Change in volume per atom, distance to the site's neighbours and substitution energy across a set of point defects in crystals that contain tin

For 7 point defects in crystals that contain tin, the table gives the change in volume per atom, distance to the site's neighbours and substitution energy obtained from r2SCAN calculations in the unnamed plane-wave code.

```
crystal        crystal structure                                                               defect  change in volume (%)  mean distance to neighbours (Å)  substitution energy (eV)
ScAgSn                     P-62m                                           In-doped, cell of 27 atoms                −0.116                            2.877                      0.23
Si3SnC4                     P3m1  B-doped, −1.5% biaxial strain in the (0001) plane, cell of 32 atoms                 0.881                            1.944                      1.93
Cu2ZnSnS4                  I-42m                                           Pt-doped, cell of 32 atoms                 0.175                            2.349                      2.43
SnPb2TeSe2                  Immm                                           Ga-doped, cell of 30 atoms                 0.742                            3.084                      0.23
CdCu2SnTe2Se2               Fmm2                                           Zn-doped, cell of 32 atoms                 1.506                            2.579                     −0.25
GeSn                        Imm2                                            P-doped, cell of 30 atoms                −0.099                            2.563                      0.38
Sn3PbTe4                    Cmmm                                           Cl-doped, cell of 32 atoms                −0.298                            3.229                     −0.18
```

The substitution energy ranges from −0.25 eV for Zn-doped CdCu2SnTe2Se2 to 2.43 eV for Pt-doped Cu2ZnSnS4. The substitution energy and the distance to the site's neighbours tend to move in opposite directions: crystals with a higher substitution energy mostly show a smaller distance to the site's neighbours. With a substitution energy of 0.23 eV, Ga-doped SnPb2TeSe2 exceeds Zn-doped CdCu2SnTe2Se2 (−0.25 eV) in this respect, yet the distance to the site's neighbours of Ga-doped SnPb2TeSe2, 3.084 Å, is larger than that of Zn-doped CdCu2SnTe2Se2, 2.579 Å.